Using PBEsol within VASP, we calculated the static permittivity, transverse speed of sound, bulk modulus and electronic permittivity of 9 crystals that contain tin. The results are collected in the table.

| crystal | static relative permittivity | transverse speed of sound (km/s) | bulk modulus (GPa) | electronic relative permittivity |
|---|---|---|---|---|
| Cs2SnBr5Cl (I4mm) | 7 | 1.19 | 11.06 | 3.512 |
| ZrSnS4 (I-4) | 10 | 1.31 | 10.60 | 6.138 |
| TiSnO3 (P2_1/m) | 27 | 2.37 | 45.50 | 6.171 |
| SnSiO3 (R-3) | 10 | 2.87 | 49.21 | 4.611 |
| Sc2TiSnO7 (Cm) | 12 | 3.25 | 127.93 | 4.212 |
| Si2SnN4 (P2_1/m) | 10 | 3.87 | 194.14 | 4.909 |
| SiGe2SnO8 (P2) | 14 | 4.45 | 236.59 | 4.361 |
| Si2GeSnO8 (Immm) | 14 | 5.01 | 247.73 | 3.995 |
| Si3SnO8 (P2) | 13 | 5.38 | 271.83 | 3.832 |

The highest bulk modulus in the table, 271.83 GPa, belongs to Si3SnO8, and the lowest, 10.60 GPa, to ZrSnS4. With some exceptions, the crystals with a higher bulk modulus also show a higher transverse speed of sound. A counterexample is given by Cs2SnBr5Cl and ZrSnS4. With a bulk modulus of 11.06 GPa, Cs2SnBr5Cl exceeds ZrSnS4 (10.60 GPa) in this respect, but its transverse speed of sound, 1.19 km/s, is lower than the 1.31 km/s found for ZrSnS4. The 5 crystals that contain silicon have a mean bulk modulus of 199.90 GPa, compared with 48.77 GPa for the remaining entries.